The table lists the volume per atom and lattice parameter b of 14 crystals of space group P2/m that contain nitrogen, all calculated with PBE in SIESTA 5.4.2.

| crystal | volume per atom (Å³) | b (Å) |
|---|---|---|
| SrCu2N2 | 14.38 | 3.3875 |
| Y2ScAlN4 | 12.47 | 3.2743 |
| Zr2HfN3 | 12.08 | 3.2385 |
| Hf3Nb3CN5 | 11.48 | 3.1843 |
| Hf3Mo3CN5 | 11.20 | 3.1613 |
| Hf2TiTaN4 | 11.05 | 3.1594 |
| YScAl2N4 | 10.87 | 3.1503 |
| Hf2TiWN4 | 10.90 | 3.1484 |
| Ta6CN5 | 10.98 | 3.1479 |
| ZrTiN2 | 10.97 | 3.1444 |
| Hf2TiCrN4 | 10.58 | 3.1417 |
| HfTiNbVN4 | 10.47 | 3.1076 |
| ZrWMo2N4 | 10.66 | 2.9309 |
| YScB2N4 | 10.16 | 2.6946 |

The table shows a tendency for the lattice parameter b to rise along with the volume per atom. An exception appears between Ta6CN5 (volume per atom 10.98 Å³, lattice parameter b 3.1479 Å) and YScAl2N4 (volume per atom 10.87 Å³, lattice parameter b 3.1503 Å). The volume per atom is larger for Ta6CN5, but its lattice parameter b is smaller.